**Effective hole mass and lattice parameter a of crystals of space group P3m1 that contain nitrogen: Calculated Values**

The table lists the effective hole mass and lattice parameter a of 18 crystals of space group P3m1 that contain nitrogen, calculated with PBEsol in ABINIT 10.8.3.

| crystal | hole mass (mₑ) | a (Å) |
|---|---|---|
| InBN2 | 0.382 | 3.0409 |
| GaBPN | 0.391 | 3.1796 |
| YScN2 | 0.443 | 3.8315 |
| AlGa2N3 | 0.461 | 3.1532 |
| Ga3AlN4 | 0.535 | 3.1691 |
| ScInN2 | 0.559 | 3.5633 |
| AlGaBN3 | 0.561 | 2.9679 |
| YScGaN3 | 0.638 | 3.2313 |
| ScAlInN3 | 0.699 | 3.1205 |
| GaAl3N4 | 0.705 | 3.1356 |
| GaBN2 | 0.713 | 2.8733 |
| Al5GaN6 | 0.768 | 3.1243 |
| AlBN2 | 0.834 | 2.8541 |
| ScBN2 | 0.979 | 3.0425 |
| ScAl2N3 | 1.768 | 3.1974 |
| LuCuNCl | 1.837 | 3.5591 |
| YAlN2 | 1.868 | 3.4600 |
| ScAlN2 | 3.072 | 3.3032 |

YScN2 has the largest lattice parameter a, 3.8315 Å, while AlBN2 has the smallest, 2.8541 Å. No clear link between the lattice parameter a and the effective hole mass appears in these data. Of the crystals listed, 3 contain yttrium. Their mean lattice parameter a is 3.5076 Å, while that of the others is 3.1523 Å.